# Comparing antimony-doped crystals by maximum atomic spin moment, change in volume per atom and distance to the site's neighbours

Here the calculated maximum atomic spin moment, change in volume per atom and distance to the site's neighbours are shown for 8 antimony-doped crystals. The values come from PBEsol calculations carried out in the unnamed code.

| crystal | crystal structure | defect | max. spin moment of an atom (μB) | change in volume (%) | mean distance to neighbours (Å) |
|---|---|---|---|---|---|
| ZnS | P6_3mc | Sb-doped, cell of 36 atoms | 0.31 | 2.9 | 2.7364 |
| Mg2AlAgTe4 | I-42m | Sb-doped, cell of 40 atoms | 0.21 | 0.1 | 2.7327 |
| Cs2SiF6 | Fm-3m | Sb-doped, cell of 36 atoms | 0.16 | 3.2 | 2.0442 |
| VO2 | P4_2/mnm | Sb-doped, cell of 24 atoms | 1.00 | 3.4 | 1.9892 |
| SiGeO4 | C2 | Sb-doped, cell of 36 atoms | 0.20 | 1.5 | 1.9810 |
| SrSiO3 | C2/c | Sb-doped, cell of 30 atoms | 0.27 | 2.4 | 1.9709 |
| Si3GeO8 | C2 | Sb-doped, cell of 48 atoms | 0.19 | 2.1 | 1.9662 |
| Ba3SiO5 | I4/mcm | Sb-doped, cell of 36 atoms | 0.22 | 4.0 | 1.9614 |

For these crystals, the change in volume per atom does not follow the distance to the site's neighbours in any clear way. The 5 crystals that contain oxygen have a mean distance to the site's neighbours of 1.9737 Å, against 2.5044 Å for the rest. The distance to the site's neighbours ranges from 1.9614 Å for Sb-doped Ba3SiO5 to 2.7364 Å for Sb-doped ZnS. The crystals Sb-doped ZnS and Sb-doped Mg2AlAgTe4 have nearly the same distance to the site's neighbours, 2.7364 Å and 2.7327 Å, but clearly different values of the change in volume per atom, 2.9 % and 0.1 %.